This table gives calculated values of the band gap and ionisation energy for 8 films that contain indium. The calculations used PBE+D3(BJ) and were carried out in GPAW 26.7.0. The crystal structures used in these calculations had previously been relaxed with PBE.

| crystal | crystal structure | film | band gap (eV) | ionisation energy (eV) |
|---|---|---|---|---|
| GaInAsN(11-20) | R3m | 3.7 Å | 1.4 | 5.1 |
| InCuSe2(100) | Pmn2_1 | 8.3 Å | 0.4 | 4.9 |
| In3Sb2P(100) | I-4m2 | 9.1 Å | 0.5 | 4.5 |
| GaInO3(0001) | R-3 | 19.1 Å | 1.5 | 6.2 |
| InP(110) | zinc blende | 12.6 Å | 1.0 | 5.2 |
| Ga2InSb2P(11-20) | P3m1 | 8.7 Å | 0.9 | 4.6 |
| AlInP2(11-20) | R3m | 8.1 Å | 1.5 | 5.5 |
| GaIn2P3(100) | I-4m2 | 8.2 Å | 1.2 | 5.2 |

The band gap and the ionisation energy vary largely in the same direction: a larger band gap usually coincides with a higher ionisation energy. GaInAsN(11-20) and InP(110) do not follow the tendency. The band gap is 1.4 eV for GaInAsN(11-20) and 1.0 eV for InP(110), so larger for GaInAsN(11-20), while the ionisation energy of GaInAsN(11-20) (5.1 eV) is lower than that of InP(110) (5.2 eV).